For 12 films that contain silicon, we report the band gap, ionisation energy and electron affinity as obtained from calculations with PBE, run in GPAW 26.7.0. Structural relaxation was done in a separate, earlier step with PBEsol, and the values here were computed on the resulting structures.

| crystal | crystal structure | film | band gap (eV) | ionisation energy (eV) | electron affinity (eV) |
|---|---|---|---|---|---|
| Si3GeC2(100) | Imm2 | 8.0 Å | 0.22 | 5.08 | 4.9 |
| Si2GeN4(010) | P2_1/m | 5.9 Å | 1.69 | 6.17 | 4.5 |
| SiO2(001) | P4_12_12 | 5.3 Å | 3.53 | 7.66 | 4.1 |
| LaTaSi2O8(100) | I-4m2 | 6.9 Å | 3.25 | 7.18 | 3.9 |
| Si2CSO(010) | Cc | 9.3 Å | 2.05 | 5.97 | 3.9 |
| Si2Ge(110) | C2/m | 11.1 Å, H-capped | 1.29 | 4.69 | 3.4 |
| TiSiC2(11-20) | P3m1 | 9.7 Å | 0.94 | 4.23 | 3.3 |
| Si5Ge(010) | Imm2 | 5.8 Å, H-capped | 1.47 | 4.73 | 3.3 |
| Si2GeSn(11-20) | P3m1 | 8.1 Å, H-capped | 1.45 | 4.65 | 3.2 |
| SiC(110) | zinc blende | 10.8 Å, H-capped | 1.84 | 5.02 | 3.2 |
| HfSiC2(11-20) | R3m | 11.5 Å | 0.48 | 3.59 | 3.1 |
| MgSiN2(110) | – | 10 Å, Mg at the surface | 2.66 | 5.31 | 2.6 |

Of all entries, SiO2(001) has the highest ionisation energy, at 7.66 eV, while HfSiC2(11-20) has the lowest ionisation energy, at 3.59 eV. A higher ionisation energy mostly goes together with a larger band gap in this set, with some exceptions.

Set against Si2GeSn(11-20), Si3GeC2(100) breaks the pattern: with 5.08 eV its ionisation energy is higher than the 4.65 eV of Si2GeSn(11-20), but with 0.22 eV its band gap is smaller than the 1.45 eV of Si2GeSn(11-20). For the 3 crystals that contain oxygen, the mean ionisation energy comes to 6.94 eV, against 4.83 eV for the other entries. Although the ionisation energy of Si3GeC2(100) is close to that of SiC(110), at 5.08 eV compared with 5.02 eV, the two crystals have clearly different band gaps, 0.22 eV for Si3GeC2(100) and 1.84 eV for SiC(110).